### Platinum interstitials in crystals that contain silicon compared by density of states near the Fermi level and defect formation energy

The density of states near the Fermi level and defect formation energy listed here for 6 platinum interstitials in crystals that contain silicon are calculated values (PBE, VASP).

| crystal | crystal structure | defect | DOS within 0.4 eV of the Fermi level (states/eV per atom) | defect formation energy (eV) |
|---|---|---|---|---|
| SrPtSi | P2_13 | Pt interstitial, cell of 25 atoms | 0.29 | 1.0 |
| Pt4Si3Ge3 | P-6m2 | Pt interstitial, cell of 31 atoms | 0.34 | 1.5 |
| Ni3PtSi4 | Pmc2_1 | Pt interstitial, cell of 33 atoms | 0.29 | 0.6 |
| PtSi | Pnma | Pt interstitial, cell of 33 atoms | 0.24 | 3.1 |
| Pt4Si3Ge | Pmc2_1 | Pt interstitial, cell of 33 atoms | 0.25 | 1.5 |
| Co2PtSi6 | Immm | Pt interstitial, cell of 37 atoms | 0.23 | 0.4 |

The highest density of states near the Fermi level belongs to the Pt interstitial in Pt4Si3Ge3, at 0.34 states/eV per atom, and the lowest density of states near the Fermi level to the Pt interstitial in Co2PtSi6, at 0.23 states/eV per atom. A plot of density of states near the Fermi level against defect formation energy for these crystals would show scatter rather than a trend.

The defects are neutral, and their energies are for atoms exchanged with the pure elements.